The table below lists the density and elastic constant C12 of 15 crystals of space group P-4m2, calculated with LDA in SIESTA.

| crystal | density (g/cm³) | C12 (GPa) |
|---|---|---|
| AlBAs2 | 4.35 | 26.10 |
| GaAlSb2 | 4.96 | 22.36 |
| MgHgSe2 | 5.91 | 41.33 |
| Pt2NCl | 12.45 | 93.35 |
| Cd2SeS | 5.42 | 43.04 |
| Ni2NCl | 5.80 | 37.97 |
| Cd2TeSe | 5.93 | 36.09 |
| YGaN2 | 5.44 | 70.76 |
| LiAgSnN2 | 6.41 | 94.50 |
| AlBN2 | 3.47 | 36.67 |
| In3CuP2Te2 | 5.58 | 35.28 |
| Na2MgZnAs2 | 3.91 | 14.05 |
| Pd2NCl | 7.50 | 62.12 |
| Ga2AsP | 4.81 | 28.01 |
| FeCoTe2 | 7.63 | 40.56 |

Density and elastic constant C12 tend to rise together here, with some exceptions. Compare Cd2TeSe with Cd2SeS. The density of Cd2TeSe is higher (5.93 g/cm³ against 5.42 g/cm³), yet its elastic constant C12 (36.09 GPa) is lower than that of Cd2SeS (43.04 GPa). Along the series Ni2NCl 37.97 GPa, Pd2NCl 62.12 GPa, Pt2NCl 93.35 GPa, one element moves down its group and the elastic constant C12 rises at each step. At the top of the elastic constant C12 range sits LiAgSnN2 with 94.50 GPa. At the bottom is Na2MgZnAs2 with 14.05 GPa.